Minimum direct gap and formation energy for crystals that contain copper

For 11 crystals that contain copper, the minimum direct gap and formation energy were calculated in GPAW at the PBE level and are listed in the table. Only the mean atomic mass is not a calculated value. It is derived from the formula.

```
crystal      structure  mean atomic mass (u)  minimum direct gap (eV)  formation energy (eV/atom)
SrCu2O2       I4_1/amd                 49.34                     1.76                      −1.349
TiCu4S4          I-42m                 47.81                     1.74                      −0.619
NaCuH2S2          Pccm                 25.45                     1.57                      −0.374
NaCuO2            C2/m                 29.63                     0.86                      −0.944
CuSbS2            Pnma                 62.36                     0.84                      −0.258
NaLiCu2Te2       P-3m1                 68.70                     0.82                      −0.510
CuAg3Cl4         P-43m                 66.12                     0.47                      −0.458
Cu3BiP2Cl2        Fmm2                 66.56                     0.38                      −0.142
SrCu2SnSe4        Ama2                 81.16                     0.36                      −0.713
CdCu6Cl8         Fm-3m                 51.82                     0.25                      −0.414
GaCuTeS     I2_12_12_1                 73.23                     0.21                      −0.387
```

The minimum direct gap and the mean atomic mass tend to move in opposite directions: where the minimum direct gap is larger, the mean atomic mass is usually lower. An exception appears with NaLiCu2Te2, whose minimum direct gap of 0.82 eV exceeds that of CdCu6Cl8 (0.25 eV). Its mean atomic mass, 68.70 u, is nevertheless higher than that of CdCu6Cl8, 51.82 u.

The minimum direct gap is largest for SrCu2O2 and smallest for GaCuTeS, with values of 1.76 eV and 0.21 eV. Among the 3 crystals that contain chlorine, the minimum direct gap averages 0.37 eV. The other crystals average 1.02 eV.